# Computed substitution energy and density of states near the Fermi level of germanium-doped crystals

The following table reports calculated values of the substitution energy and density of states near the Fermi level for 10 germanium-doped crystals, obtained at the PBEsol level in VASP.

```
crystal      crystal structure                      defect  substitution energy (eV)  DOS within 0.4 eV of the Fermi level (states/eV per atom)
TiNbAlC                  P-6m2  Ge-doped, cell of 32 atoms                     -0.52                                                       0.34
TiSi                      Pnma  Ge-doped, cell of 32 atoms                      0.40                                                       0.40
La2AuPt3Si4                 C2  Ge-doped, cell of 30 atoms                      0.41                                                       0.41
Ti2Al9W                 P4/mmm  Ge-doped, cell of 24 atoms                      0.43                                                       0.61
Nb2AsC                P6_3/mmc  Ge-doped, cell of 32 atoms                      0.43                                                       0.35
PdPt3Si4                    Pm  Ge-doped, cell of 32 atoms                      0.47                                                       0.25
CoNiSi4                 P4/nmm  Ge-doped, cell of 48 atoms                      0.70                                                       0.20
TaGa3                   I4/mmm  Ge-doped, cell of 36 atoms                      0.82                                                       0.29
Mg2AsH                  P4/mmm  Ge-doped, cell of 32 atoms                      1.37                                                       0.13
ZrTa4C5                   I4/m  Ge-doped, cell of 30 atoms                      3.97                                                       0.32
```

The data suggest that the density of states near the Fermi level is generally lower in crystals whose substitution energy is higher. One pair that goes against it is Ge-doped Ti2Al9W and Ge-doped TiNbAlC. Although Ge-doped Ti2Al9W has the higher substitution energy, 0.43 eV compared with -0.52 eV, its density of states near the Fermi level of 0.61 states/eV per atom is higher than the 0.34 states/eV per atom of Ge-doped TiNbAlC. The highest substitution energy in the set belongs to Ge-doped ZrTa4C5 (3.97 eV), and the lowest to Ge-doped TiNbAlC (-0.52 eV). Averaged over the 3 crystals that contain titanium, the substitution energy is 0.10 eV, while the other crystals average 1.17 eV.

The defect energies are for neutral defects, with atoms exchanged with the pure elements.